Using SevenNet-l3i5 in SevenNet, we obtained the formation energy, Young's modulus, elastic constant C44 and maximum zone-centre phonon frequency without LO shift of 17 crystals that contain silicon. The table shows them.

| crystal | formation energy (eV/atom) | Young's modulus (GPa) | C44 (GPa) | max. phonon at Γ, no LO shift (cm⁻¹) |
|---|---|---|---|---|
| Ni4SiSn (P-6m2) | -0.28 | 54.01 | 15 | 301.5 |
| ZrSiC2 (P6_3mc) | 0.08 | 121.51 | 22 | 714.8 |
| Co2Ni3Si10 (R-3m) | -0.43 | 79.24 | 24 | 406.7 |
| Si5Ge7 (P3m1) | 0.03 | 87.14 | 30 | 418.3 |
| NbSiC2 (P-4m2) | 0.04 | 117.18 | 30 | 743.0 |
| HfPtSi (half-Heusler) | -1.01 | 95.74 | 38 | 231.5 |
| LaNbSi2O8 (I-4m2) | -2.76 | 142.66 | 38 | 1003.8 |
| Co3PtSi4 (R3) | -0.56 | 135.35 | 41 | 388.0 |
| CoPt2W2Si4 (P3m1) | -0.14 | 70.43 | 47 | 438.7 |
| TiCo6SiGe5 (P6mm) | -0.36 | 184.62 | 60 | 343.8 |
| AlW6Si (Pm-3) | -0.01 | 212.34 | 67 | 350.1 |
| FeCo3Si4 (R3) | -0.61 | 203.02 | 69 | 423.0 |
| HfVNiSi2 (I-4m2) | -0.60 | 144.75 | 69 | 527.1 |
| Zr3Co3Si2Ge (P-6) | -0.79 | 156.18 | 80 | 364.6 |
| Cr3Si (Fm-3m) | -0.27 | 152.66 | 87 | 343.5 |
| FeSi (P2_13) | -0.55 | 184.00 | 88 | 385.4 |
| Ta3Mo3Si2C4 (P-3m1) | -0.32 | 190.15 | 103 | 567.4 |

The highest elastic constant C44 in the table belongs to Ta3Mo3Si2C4 (103 GPa). The lowest elastic constant C44 belongs to Ni4SiSn (15 GPa). Crystals with a higher elastic constant C44 tend to have a higher Young's modulus. Compare CoPt2W2Si4 with ZrSiC2. The elastic constant C44 of CoPt2W2Si4 is higher, at 47 GPa against 22 GPa. But its Young's modulus is lower, at 70.43 GPa against 121.51 GPa. These calculations do not show whether all of these crystals can be made. Some exist only on paper.